# The density of states near the Fermi level, work function and surface energy of films with (11-20) faces that contain carbon

Using GPAW with PBEsol, the density of states near the Fermi level, work function and surface energy were computed for 10 films with (11-20) faces that contain carbon. The table below summarises the results.

```
crystal	crystal structure	film	DOS within 0.2 eV of the Fermi level (states/eV per atom)	work function (eV)	surface energy (J/m²)
Ga3InC3(11-20)	P-6m2	6.9 Å	0.27	4.52	1.49
Hf4Al2CN(11-20)	P-3m1	8.0 Å	0.61	3.27	2.41
Ta2AlC(11-20)	R-3m	7.7 Å	0.60	3.81	2.80
Ta2GaC(11-20)	P6_3/mmc	4.6 Å	0.40	3.90	2.82
W2SiC(11-20)	P-6m2	7.4 Å	0.48	4.51	2.88
Zr2Hf2CN3(11-20)	P-3m1	4.7 Å	0.72	3.65	3.04
ScTaC2(11-20)	R-3m	9.5 Å	0.29	3.69	3.40
ZrHfCN(11-20)	R3m	4.9 Å	0.42	3.45	3.53
TaNbC2(11-20)	R-3m	6.3 Å	0.42	4.19	3.55
Ti2CN(11-20)	R-3m	4.5 Å	0.42	3.87	3.62
```

The surface energy ranged from 1.49 J/m² for Ga3InC3(11-20) to 3.62 J/m² for Ti2CN(11-20). No clear relation between the surface energy and the work function was apparent in this table. The crystals ZrHfCN(11-20) and TaNbC2(11-20) had nearly the same surface energy (3.53 J/m² and 3.55 J/m²) but clearly different values of work function (3.45 eV and 4.19 eV).